For 7 crystals of space group Cmm2 that contain oxygen we calculated the minimum direct gaps with PBE, using Quantum ESPRESSO 7.5, and collected the results in the table below. Unlike the other columns, the mean atomic mass does not come from the calculations but from the formula of each crystal.

```
crystal      mean atomic mass (u)  minimum direct gap (eV)
Cu2Ag2SO                       65                     0.64
WMoO6                          47                     1.18
Na2Ag2TeO                      68                     1.70
Hf2TiSiO8                      47                     2.15
Hf2GeSnO8                      56                     2.32
ZrHf4Pb5O15                    83                     2.46
ZrHf2SiO8                      50                     2.65
```

The largest minimum direct gap here is that of ZrHf2SiO8, 2.65 eV, and the smallest is that of Cu2Ag2SO, 0.64 eV. Within this set, there is no clear link between minimum direct gap and mean atomic mass. If you separate the 4 crystals that contain hafnium from the others, their mean minimum direct gap is 2.40 eV, against 1.17 eV for the remainder.